Volume per atom, minimum direct gap, bulk modulus and transverse speed of sound of crystals that contain barium

The volume per atom, minimum direct gap, bulk modulus and transverse speed of sound shown here were calculated for 6 crystals that contain barium with SIESTA 5.4.2 at the AM05 level.

```
crystal    structure  volume per atom (Å³)  minimum direct gap (eV)  bulk modulus (GPa)  transverse speed of sound (km/s)
Ba2NbAlO6      Fm-3m                12.614                    2.970               175.7                              4.17
BaTiO3           R3m                12.889                    2.747               119.7                              3.36
Ba2ZrHfO6     P4/mmm                14.574                    3.399               159.4                              3.75
BaO        rock salt                21.230                    2.038                74.7                              2.61
BaClF         P4/nmm                23.438                    5.814                47.0                              2.12
BaMg2Sb2       P-3m1                31.993                    1.580                39.9                              2.42
```

No crystal in the table exceeds the bulk modulus of Ba2NbAlO6, 175.7 GPa, and none falls below that of BaMg2Sb2, 39.9 GPa. A higher bulk modulus tends to come with a smaller volume per atom. Compare Ba2ZrHfO6 and BaTiO3. With 159.4 GPa, the bulk modulus of Ba2ZrHfO6 is higher than the 119.7 GPa of BaTiO3, yet its volume per atom, 14.574 Å³, is larger than 12.889 Å³.